For 14 crystals of three elements, we calculated the effective electron mass and band gap with revPBE, using FLEUR. The results are collected in the table. Before these calculations, the structures had been relaxed with another method, PBE. The column with the mean atomic mass was not calculated in the simulations but taken from the formula of each crystal.

```
crystal,electron mass (mₑ),band gap (eV),mean atomic mass (u)
BaSnO3 (cubic perovskite),0.128,0.454,60.81
CaZnO2 (P-6m2),0.205,0.846,34.36
CsPbBr3 (cubic perovskite),0.232,1.867,115.96
Na8SeS3 (Pm-3m),0.291,2.490,29.92
GaBP2 (R3m),0.328,0.535,35.62
Al3As2P (P3m1),0.336,1.480,43.63
K8SeS3 (Pm-3m),0.370,2.469,40.66
NaAlO2 (R-3m),0.389,4.886,20.49
Y2ZnO4 (R3m),0.400,2.413,43.88
ScInO3 (R3c),0.400,2.778,41.55
Li8Se3O (Pm-3m),0.425,2.527,25.70
ScGaO3 (R32),0.436,3.751,32.54
AlAuO2 (R-3m),0.525,0.601,63.99
CaClF (P4/nmm),0.724,5.772,31.51
```

- In most cases, the crystals whose mean atomic mass is higher are those whose band gap is smaller.
- One exception is CsPbBr3, whose mean atomic mass of 115.96 u is higher than the 35.62 u of GaBP2, whilst its band gap, 1.867 eV, is larger than 0.535 eV.
- Likewise, Y2ZnO4 has a higher mean atomic mass than CaZnO2 (43.88 u and 34.36 u), although the band gap of Y2ZnO4, 2.413 eV, is larger than the 0.846 eV found for CaZnO2.
- The band gap ranges from 0.454 eV for BaSnO3 to 5.772 eV for CaClF.